This table holds calculated values of the electron affinity, band gap and ionisation energy for 13 single layers that contain sulfur, obtained with PBEsol in GPAW.

```
crystal      electron affinity (eV)  band gap (eV)  ionisation energy (eV)
BiSb3Te4S2                      4.4            0.7                   5.069
W3Te2S4                         3.6            1.5                   5.105
WMo2Se2S4                       3.9            1.7                   5.657
Hf3TeSeS4                       5.1            0.6                   5.668
Zr8TeSe3S12                     5.3            0.4                   5.745
TaReS4                          4.4            1.4                   5.748
BiSbTeSeS                       4.8            1.0                   5.761
Bi4Sb2S9                        5.3            0.7                   5.983
ZnBi2S4                         4.9            1.1                   6.007
GaBiS3                          4.8            1.3                   6.048
ZrHf2PtS8                       5.4            0.8                   6.212
Zr2TiSnS8                       5.7            0.6                   6.326
Zr2HfS6                         5.3            1.0                   6.350
```

The electron affinity and the ionisation energy largely go together: a larger electron affinity usually comes with a higher ionisation energy. Compared with GaBiS3, Zr8TeSe3S12 has a larger electron affinity, 5.3 eV against 4.8 eV, but an ionisation energy that is lower, 5.745 eV against 6.048 eV. Of the crystals in the table, 4 contain zirconium. Their mean electron affinity is 5.4 eV, that of the others 4.6 eV.